**Selected films that contain antimony and their calculated band gap and mean nearest-neighbour distance**

Calculations with PBEsol in VASP provided the band gap and mean nearest-neighbour distance of the 11 films that contain antimony collected in the following table.

\begin{tabular}{lrrrr}
\hline
crystal & crystal structure & film & band gap (eV) & mean nearest-neighbour distance (Å) \\
\hline
LaGaSb2(110) & C222\_1 & 12.8 Å & 0.00 & 2.847 \\
CoSb2O6(100) & P4\_2/mnm & 9.3 Å & 0.00 & 1.969 \\
Ga2InBiSb2(11-20) & P3m1 & 8.9 Å & 0.43 & 2.689 \\
In5Sb3P2(100) & – & 14 Å, P at the surface & 0.00 & 2.817 \\
Al2GaInSb4(11-20) & R3m & 6.6 Å & 0.00 & 2.680 \\
NbCo2SbS2(100) & Pmn2\_1 & 7.2 Å & 0.00 & 2.246 \\
AlSb(110) & Cmcm & 16.7 Å & 0.00 & 2.765 \\
InSb2P3(11-20) & P-6m2 & 4.6 Å & 0.00 & 2.572 \\
Ga3SbAs2(100) & I-4m2 & 6.2 Å & 0.00 & 2.488 \\
InCo2Sb(100) & C2/m & 12.1 Å & 0.00 & 2.502 \\
AlGaInSb3(010) & Imm2 & 6.7 Å & 0.00 & 2.698 \\
\hline
\end{tabular}

The values of the mean nearest-neighbour distance span the interval between 1.969 Å, found for CoSb2O6(100), and 2.847 Å, found for LaGaSb2(110). In the present set, the mean nearest-neighbour distance offers no clear indication of the band gap. Ga2InBiSb2(11-20) and Al2GaInSb4(11-20) have nearly the same mean nearest-neighbour distance, 2.689 Å and 2.680 Å, yet their band gaps differ clearly, at 0.43 eV and 0.00 eV.